We calculated the band gaps of 13 crystals of space group P-4m2 with HSEsol, using VASP, and collected the results in the table below. The crystal structures had been relaxed with r2SCAN before these calculations. Unlike the other columns, the mean atomic mass was derived from the formula rather than calculated.

| crystal | band gap (eV) | mean atomic mass (u) |
|---|---|---|
| In2AsN | 0.0 | 79.64 |
| AlInSb2N4 | 0.0 | 55.17 |
| Ge3Sn | 0.0 | 84.15 |
| InBSb2 | 0.0 | 92.29 |
| Ge3Pb | 0.0 | 106.27 |
| Na2ZnHgAs2 | 0.2 | 76.97 |
| InBP2 | 0.5 | 46.89 |
| AlBSb2 | 0.6 | 70.33 |
| GaCuS2 | 1.7 | 49.35 |
| Al2AsP | 1.8 | 39.96 |
| Sc2AlInN4 | 2.8 | 35.97 |
| AlInB2N4 | 3.1 | 27.43 |
| LuTaO4 | 3.7 | 69.99 |

- For AlBSb2 and LuTaO4, the mean atomic mass was almost equal (70.33 u against 69.99 u), whereas the band gap differed clearly (0.6 eV against 3.7 eV).
- The data showed a general tendency for the band gap to be smaller where the mean atomic mass was higher.
- Against this tendency, the mean atomic mass of Na2ZnHgAs2 (76.97 u) exceeded that of AlInSb2N4 (55.17 u), while the band gap of Na2ZnHgAs2, at 0.2 eV, was larger than that of AlInSb2N4, at 0.0 eV.
- A mean band gap of 0.2 eV was found for the 3 crystals that contain antimony, and one of 1.4 eV for the rest.